I ran PET-OMat-S calculations in UPET 0.3.1 for 12 films that contain cadmium, and the table gives the surface energy and mean nearest-neighbour distance that came out of them.

```
crystal             crystal structure    film  surface energy (J/m²)  mean nearest-neighbour distance (Å)
CdTiO3(10-11)                     R-3  13.0 Å                   0.90                                 1.94
ScCd3(0001)                  P6_3/mmc   4.8 Å                   0.71                                 2.97
MgCdS2(11-20)                     R3m   8.1 Å                   0.44                                 2.44
Zn2Cd3S5(010)                      Cm   5.9 Å                   0.38                                 2.39
CdSb4(001)                     P2_1/c   9.1 Å                   0.29                                 2.87
Cd5Te2S3(100)                   I-4m2   6.6 Å                   0.28                                 2.61
Cd2SeS(11-20)                    P3m1   8.6 Å                   0.25                                 2.55
CdSe(10-10)                  wurtzite  15.2 Å                   0.24                                 2.65
CdSb(001)                        Pbca   8.7 Å                   0.23                                 2.83
ZnCdHgSe3(11-20)                 P3m1   4.3 Å                   0.15                                 2.51
Zn3Cd2Te2S3(11-20)                R3m   4.2 Å                   0.12                                 2.42
CdPbSe2(10-10)                 P6_3mc  11.0 Å                   0.12                                 2.74
```

A similar mean nearest-neighbour distance does not guarantee a similar surface energy. MgCdS2(11-20) has 2.44 Å and Zn3Cd2Te2S3(11-20) has 2.42 Å, but their surface energies are 0.44 J/m² and 0.12 J/m². The mean nearest-neighbour distance and the surface energy do not appear to be related in any clear way here. The 4 crystals that contain selenium have a mean surface energy of 0.19 J/m², the others one of 0.42 J/m².